Using SevenNet-l3i5 in SevenNet 0.13.0, we obtained the formation energy, density and mean nearest-neighbour distance of 14 crystals that contain oxygen. The table shows them. The mean atomic mass comes from the chemical formula, not from the calculations.

| crystal | formation energy (eV/atom) | density (g/cm³) | mean atomic mass (u) | mean nearest-neighbour distance (Å) |
|---|---|---|---|---|
| TiRuPb2O6 (I4/m) | -1.6236 | 8.705 | 66 | 2.12 |
| Ba2ScHfO6 (Fm-3m) | -3.1041 | 6.609 | 59 | 2.27 |
| GdAlO3 (C2/m) | -3.0636 | 6.245 | 46 | 1.99 |
| K2TaSbO6 (P4/mmm) | -2.1006 | 6.076 | 48 | 2.17 |
| SrCaScReO6 (R-3m) | -2.6046 | 5.780 | 45 | 2.13 |
| MgZnCd3O5 (Cm) | -1.3912 | 5.605 | 51 | 2.07 |
| Sr2AgO4 (I4/mmm) | -1.5643 | 5.433 | 50 | 2.15 |
| ZnAlGaO4 (Imma) | -2.1971 | 5.221 | 32 | 1.95 |
| MgZn2SnO4 (P3m1) | -1.5729 | 5.028 | 42 | 2.03 |
| KSrZrNbO6 (F-43m) | -2.8393 | 4.793 | 41 | 2.21 |
| ZnBeO2 (P3m1) | -1.9384 | 4.583 | 27 | 1.74 |
| Sr2ZrSi2O8 (P4bm) | -3.0035 | 3.865 | 35 | 1.83 |
| MgZnSi2O6 (C2/c) | -2.5240 | 3.518 | 24 | 1.71 |
| SiSn3O8 (P3m1) | -1.5592 | 2.733 | 43 | 1.79 |

In most cases, a higher mean atomic mass goes with a higher density. An exception is SiSn3O8. Its mean atomic mass of 43 u is higher than the 32 u of ZnAlGaO4. Its density of 2.733 g/cm³ is lower than the 5.221 g/cm³ of ZnAlGaO4. More space per atom makes SiSn3O8 less dense than ZnAlGaO4. The volume per atom is 25.935 Å³ for SiSn3O8 and 10.273 Å³ for ZnAlGaO4. This more than offsets the heavier atoms of SiSn3O8. The 3 crystals that contain silicon have a mean density of 3.372 g/cm³. The others have a mean of 5.825 g/cm³.